### Computed formation energy, minimum direct gap and volume per atom of selected crystals of three elements

Unnamed-code calculations at the PBE+D3(BJ) level gave the formation energy, minimum direct gap and volume per atom of 12 crystals of three elements shown in the table. The mean atomic mass given in the table is obtained from the formula, not from the calculations.

```
crystal   structure  formation energy (eV/atom)  minimum direct gap (eV)  volume per atom (Å³)  mean atomic mass (u)
LiHO           Cmcm                     −1.5509                     3.95                 7.420                     8
CdSnO2       P4/nmm                     −1.0405                     1.33                16.202                    66
Al4Se3S3       P2/m                     −0.9488                     0.73                19.785                    44
Zr4Se3S5         Pm                     −1.5509                     0.46                22.876                    64
Ga6Se5S          Cm                     −0.5867                     0.93                23.956                    70
ScVCl8           P2                     −1.5114                     0.63                24.902                    38
Zr3TiSe8       Pmm2                     −1.1366                     0.48                24.959                    79
GaIn3Se4         Cm                     −0.4849                     0.32                28.083                    91
ScAlTe3        P3m1                     −0.5682                     0.65                30.181                    91
BeIBr          Ima2                     −0.9843                     4.52                30.359                    72
ZnPbI4         R-3m                     −0.8170                     2.00                35.978                   130
Bi2I5Br          Cm                     −0.8169                     2.23                41.368                   142
```

Comparing the volume per atom with the minimum direct gap for these crystals gives no clear relation. The minimum direct gap is largest for BeIBr (4.52 eV) and smallest for GaIn3Se4 (0.32 eV).